The following table holds minimum direct gap and ionisation energy of 6 films that contain germanium, as computed with WC in SIESTA. We take structures that were relaxed beforehand with r2SCAN, not with the method of these calculations.

\begin{tabular}{lrrrr}
\hline
crystal & crystal structure & film & minimum direct gap (eV) & ionisation energy (eV) \\
\hline
Ge2Sb2Te5(010) & Cm & 12.0 Å & 0.615 & 4.55 \\
Ge2TeSe(010) & Cm & 10.1 Å & 1.036 & 4.91 \\
Sc2Ge2Te4Se(010) & Cm & 11.5 Å & 1.206 & 4.90 \\
GeSn4Te4Se(11-20) & R3m & 8.7 Å & 0.884 & 4.67 \\
ZrGeO4(001) & I4\_1/a & 7.9 Å & 3.779 & 7.31 \\
Ge3Sn(11-20) & P3m1 & 6.2 Å, H-capped & 1.958 & 4.88 \\
\hline
\end{tabular}

The table shows the minimum direct gap mostly following the ionisation energy: higher ionisation energy, larger minimum direct gap. Ge2TeSe(010) and Ge3Sn(11-20) do not fit the tendency. With the higher ionisation energy (4.91 eV against 4.88 eV), Ge2TeSe(010) still has the smaller minimum direct gap (1.036 eV against 1.958 eV). Among these crystals, ZrGeO4(001) shows the highest ionisation energy (7.31 eV), while Ge2Sb2Te5(010) shows the lowest (4.55 eV).